# Computed minimum direct gap and ionisation energy for films with (0001) faces

For 12 films with (0001) faces, the minimum direct gap and ionisation energy given below were calculated with PBEsol in VASP.

<table>
<tr><th>crystal</th><th>crystal structure</th><th>film</th><th>minimum direct gap (eV)</th><th>ionisation energy (eV)</th></tr>
<tr><td>Na3Bi(0001)</td><td>P6_3/mmc</td><td>4.8 Å</td><td>0.2</td><td>2.78</td></tr>
<tr><td>Ge(0001)</td><td>P6_3/mmc</td><td>6.7 Å, H-capped</td><td>0.5</td><td>4.46</td></tr>
<tr><td>Te(0001)</td><td>P3_121</td><td>11.9 Å</td><td>0.5</td><td>5.24</td></tr>
<tr><td>Ba9Al2GaN9(0001)</td><td>–</td><td>8 Å, Al at the surface</td><td>0.8</td><td>2.95</td></tr>
<tr><td>Ge15P2N18(0001)</td><td>–</td><td>8 Å, P at the surface</td><td>1.0</td><td>5.78</td></tr>
<tr><td>Si4Cl(0001)</td><td>–</td><td>13 Å, H-capped, Cl at the surface</td><td>1.1</td><td>5.44</td></tr>
<tr><td>Si(0001)</td><td>P6_3/mmc</td><td>15.8 Å, H-capped</td><td>1.2</td><td>4.46</td></tr>
<tr><td>Si4H(0001)</td><td>–</td><td>13 Å, H-capped, H at the surface</td><td>1.3</td><td>4.50</td></tr>
<tr><td>Ga2O3(0001)</td><td>R-3c</td><td>4.5 Å</td><td>2.4</td><td>6.21</td></tr>
<tr><td>Lu2O3(0001)</td><td>P-3m1</td><td>17.2 Å</td><td>3.6</td><td>6.46</td></tr>
<tr><td>Sc2O3(0001)</td><td>P-3m1</td><td>22.2 Å</td><td>4.0</td><td>6.88</td></tr>
<tr><td>Al2O3(0001)</td><td>–</td><td>11 Å, Al at the surface</td><td>4.9</td><td>6.64</td></tr>
</table>

The ionisation energy ranges from 2.78 eV for Na3Bi(0001) to 6.88 eV for Sc2O3(0001). Ordered by minimum direct gap, the crystals fall roughly into the same order of ionisation energy.

Compared with Ge15P2N18(0001), Si4H(0001) has a larger minimum direct gap (1.3 eV against 1.0 eV) but a lower ionisation energy (4.50 eV against 5.78 eV), contrary to the trend. Comparing Si(0001) with Te(0001) gives a further deviation, since Si(0001) combines the larger minimum direct gap (1.2 eV, against 0.5 eV for Te(0001)) with the lower ionisation energy (4.46 eV, against 5.24 eV).